# Crystals of three elements: band gap, birefringence and refractive index

Calculation setup: PBEsol, code Quantum ESPRESSO 7.5. The table gives band gap, birefringence and refractive index for 11 crystals of three elements. Structures were not relaxed at this level but taken from a PBE relaxation. Mean atomic mass is fixed by composition and is listed for reference, not as a result.

| crystal | structure | band gap (eV) | birefringence, extraordinary less ordinary index | mean atomic mass (u) | long-wavelength refractive index |
|---|---|---|---|---|---|
| Na2PtH4 | I4/mmm | 2.063 | -0.0430 | 35.0 | 1.89 |
| ScAlN2 | P-4m2 | 2.071 | 0.0397 | 25.0 | 2.45 |
| Mg4HfN4 | P-43m | 2.240 | 0.0000 | 36.9 | 2.38 |
| KIO3 | R3m | 2.511 | -0.1339 | 42.8 | 1.88 |
| Li4SeS | P4/mmm | 2.823 | 0.0000 | 23.1 | 2.04 |
| CaZrO3 | cubic perovskite | 3.241 | 0.0000 | 35.9 | 2.17 |
| SrZrO3 | cubic perovskite | 3.243 | 0.0000 | 45.4 | 2.15 |
| HfSiO4 | F-43m | 4.852 | 0.0000 | 45.1 | 1.50 |
| ZrSiO4 | F-43m | 5.006 | 0.0000 | 30.6 | 1.53 |
| NaLi3F4 | Pm-3m | 7.464 | 0.0000 | 15.0 | 1.42 |
| Li2HfF6 | P-31m | 7.644 | 0.0093 | 34.0 | 1.51 |

Crystals with a larger band gap tend to have a lower refractive index, though not without exceptions. CaZrO3 goes against this: its band gap is larger than that of Na2PtH4 (3.241 eV against 2.063 eV), yet its refractive index is higher (2.17 against 1.89).